A table of minimum direct gap, effective electron mass and effective hole mass for crystals that contain nitrogen

I calculated the minimum direct gap, effective electron mass and effective hole mass of 7 crystals that contain nitrogen with LDA. The program used was CP2K. The results are collected in the table.

| crystal | minimum direct gap (eV) | electron mass (mₑ) | hole mass (mₑ) |
|---|---|---|---|
| ScAlIn2N4 (P3m1) | 1.1 | 0.193 | 0.59 |
| Sc6AlInN8 (C2/m) | 0.4 | 0.258 | 0.34 |
| YAlBN3 (P3m1) | 2.3 | 0.322 | 0.83 |
| Sc2Al2GaN5 (R-3m) | 1.5 | 0.360 | 0.63 |
| SiGe5N8 (R-3m) | 2.2 | 0.368 | 0.77 |
| Sc3Ga2InN6 (C2) | 1.7 | 0.510 | 0.54 |
| ScBN2 (Pmn2_1) | 0.7 | 0.752 | 0.48 |

Among these crystals, the minimum direct gap is largest for YAlBN3, with 2.3 eV. It is smallest for Sc6AlInN8, with 0.4 eV. In most cases, a larger effective hole mass goes with a larger minimum direct gap. One exception can be seen when ScAlIn2N4 is compared with Sc3Ga2InN6. ScAlIn2N4 has the larger effective hole mass, 0.59 mₑ against 0.54 mₑ. But its minimum direct gap is smaller, 1.1 eV against 1.7 eV. Of the crystals in the table, 3 contain indium. Their mean minimum direct gap is 1.1 eV. The mean minimum direct gap of all others is 1.7 eV. Calculations of this kind do not show whether all of these crystals can be made. Some of them exist only on paper.